**Calculated maximum zone-centre phonon frequency without LO shift and bulk modulus of crystals that contain tin**

This table shows the maximum zone-centre phonon frequency without LO shift and bulk modulus of 11 crystals that contain tin. None of the values is measured: all were calculated in UPET with PET-OMat-S.

| crystal | structure | max. phonon at Γ, no LO shift (cm⁻¹) | bulk modulus (GPa) |
|---|---|---|---|
| SnPbSeO2 | P4/mmm | 530.89 | 85 |
| HfSnS4 | P2_1/c | 374.37 | 61 |
| Ga3Sn | Cm | 212.39 | 42 |
| NiRe2Sn | Ama2 | 231.79 | 208 |
| SiSnC2 | I-42d | 780.61 | 161 |
| LuCo2GeSn | I4mm | 298.36 | 107 |
| ZnSnTeC | I2_12_12_1 | 528.32 | 64 |
| TiMn5Sn2 | Amm2 | 283.26 | 65 |
| Na2Al2SiSn | P4mm | 322.59 | 33 |
| In3Ni2Cu2Sn | Pmm2 | 210.24 | 83 |
| SrSi2Sn2 | P-3m1 | 286.39 | 42 |

If we compare the bulk modulus with the maximum zone-centre phonon frequency without LO shift, no clear pattern appears in this set of crystals. ZnSnTeC and TiMn5Sn2 have nearly the same bulk modulus (64 GPa and 65 GPa), but clearly different maximum zone-centre phonon frequencies without LO shift: 528.32 cm⁻¹ and 283.26 cm⁻¹.